## Films that contain chlorine and their computed ionisation energy, minimum direct gap and electron affinity

The table below covers 6 films that contain chlorine. For each one it gives the ionisation energy, minimum direct gap and electron affinity as I computed them with revTPSS in VASP 6.6.1. Before these calculations, the geometries had already been relaxed with r2SCAN.

\begin{tabular}{lrrrrr}
\hline
crystal & crystal structure & film & ionisation energy (eV) & minimum direct gap (eV) & electron affinity (eV) \\
\hline
CsAgCl2(001) & Cmcm & 11.1 Å & 5.4 & 2.92 & 2.52 \\
LiAgCl2(10-10) & R-3m & 8.6 Å & 5.9 & 2.05 & 3.83 \\
KClO3(010) & P2\_1/m & 11.2 Å & 6.7 & 5.56 & 1.16 \\
LiCl(110) & rock salt & 14.3 Å & 6.8 & 5.53 & 1.26 \\
Cs2SnCl6(111) & Fm-3m & 12.4 Å & 6.9 & 3.15 & 3.73 \\
CsClO4(001) & F-43m & 16.2 Å & 7.1 & 5.99 & 1.10 \\
\hline
\end{tabular}

LiAgCl2(10-10) has the largest electron affinity in the table at 3.83 eV, and CsClO4(001) has the smallest electron affinity at 1.10 eV. Crystals with a larger minimum direct gap mostly have a smaller electron affinity, though not in every case. I'd point to Cs2SnCl6(111) and CsAgCl2(001) as one exception. The minimum direct gap is 3.15 eV for Cs2SnCl6(111) and 2.92 eV for CsAgCl2(001), while the electron affinity is 3.73 eV for Cs2SnCl6(111) and 2.52 eV for CsAgCl2(001), so the electron affinity of Cs2SnCl6(111) is larger despite its larger minimum direct gap.